The following table collects band gap, mean nearest-neighbour distance, surface energy and work function for 14 films that contain phosphorus. These are calculated values, obtained with PBEsol using VASP.

\begin{tabular}{lrrrrrr}
\hline
crystal & crystal structure & film & band gap (eV) & mean nearest-neighbour distance (Å) & surface energy (J/m²) & work function (eV) \\
\hline
CaNi2P2(100) & I4/mmm & 3.9 Å & 0.00 & 2.287 & 1.271 & 3.74 \\
Co2P(001) & Pnma & 9.8 Å & 0.00 & 2.170 & 2.329 & 4.93 \\
WP(11-20) & WC type & 8.0 Å & 0.00 & 2.415 & 2.670 & 4.74 \\
MoP(11-20) & WC type & 6.4 Å & 0.00 & 2.392 & 2.645 & 4.61 \\
TaNb2P3(010) & Cc & 7.0 Å & 0.00 & 2.440 & 2.615 & 4.21 \\
BaCu2AsP(100) & I4mm & 6.1 Å & 0.00 & 2.482 & 0.891 & 3.86 \\
TaAsP(100) & C2/m & 4.0 Å & 0.00 & 2.501 & 1.337 & 5.18 \\
MnCoP(010) & Pnma & 5.1 Å & 0.00 & 2.211 & 2.509 & 4.65 \\
NiSi2P3(100) & Imm2 & 7.0 Å & 0.00 & 2.205 & 0.999 & 5.34 \\
Al4InSb4P(100) & I-4 & 4.8 Å & 0.00 & 2.636 & 0.888 & 4.81 \\
TaP(110) & I4\_1md & 4.7 Å & 0.00 & 2.478 & 2.327 & 4.67 \\
RuP2(100) & Pnnm & 12.8 Å & 0.00 & 2.252 & 2.761 & 4.98 \\
TaNbAsP(100) & Imm2 & 10.1 Å & 0.00 & 2.487 & 2.669 & 4.74 \\
Ru2AsP(100) & Pmn2\_1 & 6.4 Å & 0.00 & 2.315 & 1.673 & 4.87 \\
\hline
\end{tabular}

The surface energy and the mean nearest-neighbour distance seem to vary independently of each other in this table. Among the crystals in the table, Al4InSb4P(100) has the largest mean nearest-neighbour distance (2.636 Å), and Co2P(001) has the smallest mean nearest-neighbour distance (2.170 Å).